### Calculated minimum direct gaps of crystals that contain oxygen

For 11 crystals that contain oxygen, we calculated the minimum direct gaps with RPBE, using GPAW, and the results are collected in the table below. The calculations start from structures that had already been relaxed with PBE. No calculation is needed for the mean atomic mass, which follows from the formula of each crystal.

```
crystal             minimum direct gap (eV)  mean atomic mass (u)
Ti2SnPb3O9 (Pmm2)                      1.92                 65.34
Na2TaNbO6 (P4/mmm)                     1.97                 41.58
CsYTi2O6 (P4/mmm)                      1.81                 41.35
TiAl2PbO6 (P4/mmm)                     0.94                 40.50
ZrSi2O6 (C222)                         5.13                 27.04
Zn3CdO4 (Cm)                           0.42                 46.57
Mn4HgO8 (C2/m)                         0.41                 42.18
Na2TaNbO6 (P4/m)                       2.25                 41.58
Lu3GaO6 (R3)                           3.74                 69.06
TaNbO5 (Pmn2_1)                        2.91                 50.55
Sc2AlInO6 (R3)                         3.77                 32.77
```

The values of the minimum direct gap span from 0.41 eV, found for Mn4HgO8, to 5.13 eV, found for ZrSi2O6. Within this table, the minimum direct gap and the mean atomic mass show no clear relation to each other. With an almost equal minimum direct gap, 3.74 eV for Lu3GaO6 and 3.77 eV for Sc2AlInO6, the two crystals still differ clearly in their mean atomic mass: 69.06 u against 32.77 u.